# Calculated change in volume per atom and distance to the site's neighbours of point defects in crystals that contain antimony

For each of 8 point defects in crystals that contain antimony, the table gives change in volume per atom and distance to the site's neighbours. Values are results of PET-OMAD-S calculations carried out with UPET.

<table>
<tr><th>crystal</th><th>crystal structure</th><th>defect</th><th>change in volume (%)</th><th>mean distance to neighbours (Å)</th></tr>
<tr><td>Y3Au3Sb4</td><td>I-43d</td><td>8.33% Hg</td><td>0.646</td><td>2.9495</td></tr>
<tr><td>AuSb2</td><td>Pa-3</td><td>12.5% Bi</td><td>1.365</td><td>2.8760</td></tr>
<tr><td>ZnSb</td><td>Pbca</td><td>6.25% Ga</td><td>0.486</td><td>2.7478</td></tr>
<tr><td>Al2Ga3Sb5</td><td>I-4m2</td><td>20% Bi</td><td>1.913</td><td>2.7204</td></tr>
<tr><td>Ga2In3Sb5</td><td>Cm</td><td>Zn-doped, cell of 30 atoms</td><td>-0.361</td><td>2.6288</td></tr>
<tr><td>Ni3Cu3Sb2</td><td>P-4m2</td><td>25% Si</td><td>-4.141</td><td>2.5429</td></tr>
<tr><td>AlInSbP</td><td>P3m1</td><td>Zn-doped, cell of 36 atoms</td><td>-0.296</td><td>2.5278</td></tr>
<tr><td>Ga3SbAs2</td><td>P3m1</td><td>5.56% C</td><td>-2.344</td><td>2.0590</td></tr>
</table>

At the upper end of the change in volume per atom range is Al2Ga3Sb5 with 20% Bi with 1.913 %. At the lower end is Ni3Cu3Sb2 with 25% Si with -4.141 %. The change in volume per atom and the distance to the site's neighbours broadly rise together: a larger change in volume per atom usually comes with a larger distance to the site's neighbours. The tendency does not hold for Al2Ga3Sb5 with 20% Bi compared with Y3Au3Sb4 with 8.33% Hg. With a larger change in volume per atom (1.913 %, against 0.646 % for Y3Au3Sb4 with 8.33% Hg), Al2Ga3Sb5 with 20% Bi has a smaller distance to the site's neighbours, 2.7204 Å against 2.9495 Å.